For 15 crystals that contain arsenic, the table reports the formation energy, density and volume per atom. These are calculated values: VASP was used with PBE throughout. Unlike the other columns, the mean atomic mass was not calculated but taken from the formula of each crystal.

```
crystal        structure  formation energy (eV/atom)  density (g/cm³)  mean atomic mass (u)  volume per atom (Å³)
Cs6AsP             P-6m2                       −0.20            3.775                   113                 49.67
In5Sb2As3           Imm2                       −0.18            5.368                   104                 32.24
AlIn6Sb3As4          R3m                       −0.18            5.176                    99                 31.65
AlIn3Sb2As2          R3m                       −0.17            5.069                    96                 31.31
TiTlAsSe5            P-1                       −0.50            4.850                    90                 30.90
Al4In4Bi3As5        Imm2                       −0.15            5.444                    98                 29.91
AlIn4SbAs4            P1                       −0.25            5.103                    91                 29.54
Ga4In6Sb3AsP6         Pm                       −0.18            4.850                    80                 27.28
AlGa2InAs4           R3m                       −0.33            4.797                    73                 25.14
PdPtSbAs            P3m1                       −0.34           10.472                   125                 19.75
Nb8AsP7               C2                       −0.99            6.639                    65                 16.18
NbSb2AsO10          Amm2                       −1.47            4.255                    41                 15.93
LiMnAsO4             I-4                       −1.57            3.383                    29                 14.08
V4MoAs4C            P3m1                       −0.30            7.223                    61                 14.06
Nb4AsN3               C2                       −0.66            7.945                    61                 12.76
```

Cs6AsP has the largest volume per atom in this set, 49.67 Å³, while Nb4AsN3 has the smallest, 12.76 Å³. In most cases, a crystal whose mean atomic mass is higher also has a volume per atom that is larger, although there are exceptions. Not every pair follows the trend. PdPtSbAs, whose mean atomic mass is higher than that of AlIn3Sb2As2 (125 u versus 96 u), has a volume per atom of 19.75 Å³, which is smaller than the 31.31 Å³ found for AlIn3Sb2As2. Averaged over the 3 crystals that contain niobium, the volume per atom is 14.96 Å³. For the remaining crystals the mean is 27.96 Å³. PBE usually gives volumes slightly larger than measured, and so densities slightly too low.